Below are the electron affinity and minimum direct gap of 12 films that contain tellurium. All values were calculated with PBE, using GPAW 26.7.0. Before these calculations, the structures were relaxed with LDA.

| crystal | crystal structure | film | electron affinity (eV) | minimum direct gap (eV) |
|---|---|---|---|---|
| HgZnTe2(11-20) | R3m | 4.4 Å | 3.223 | 1.96 |
| MgCdTe2(11-20) | P3m1 | 9.1 Å | 3.426 | 2.19 |
| Mg2CdHg2Te3S2(010) | Cm | 6.5 Å | 3.740 | 1.76 |
| ScIn3Te4(100) | – | 8 Å, Te at the surface | 4.277 | 0.79 |
| ScIn3Te2S2(100) | – | 8 Å, S at the surface | 4.707 | 1.04 |
| SnPbTe2(11-20) | R-3m | 8.9 Å | 3.883 | 0.66 |
| GaIn3Te4(100) | I-42m | 8.2 Å | 4.280 | 0.54 |
| Bi2TeO2(100) | I4/mmm | 3.9 Å | 3.607 | 1.41 |
| GaInTe2(11-20) | R-3m | 4.2 Å | 4.686 | 0.43 |
| ScIn3Te2Se2(100) | – | 8 Å, Se at the surface | 4.549 | 1.02 |
| ZnCd2Te2Se(010) | Imm2 | 4.3 Å | 3.330 | 1.74 |
| CdTe(10-10) | wurtzite | 15.7 Å | 3.932 | 1.24 |

In the table, ScIn3Te2S2(100) has the largest electron affinity, at 4.707 eV, and HgZnTe2(11-20) has the smallest electron affinity, at 3.223 eV. A larger electron affinity generally goes with a smaller minimum direct gap. ScIn3Te2S2(100) and SnPbTe2(11-20) run against this tendency. ScIn3Te2S2(100) has the larger electron affinity, 4.707 eV against 3.883 eV, but its minimum direct gap, 1.04 eV, is larger than the 0.66 eV of SnPbTe2(11-20). Of the crystals in the table, 5 contain indium. Their mean electron affinity is 4.500 eV, against 3.592 eV for the remaining ones.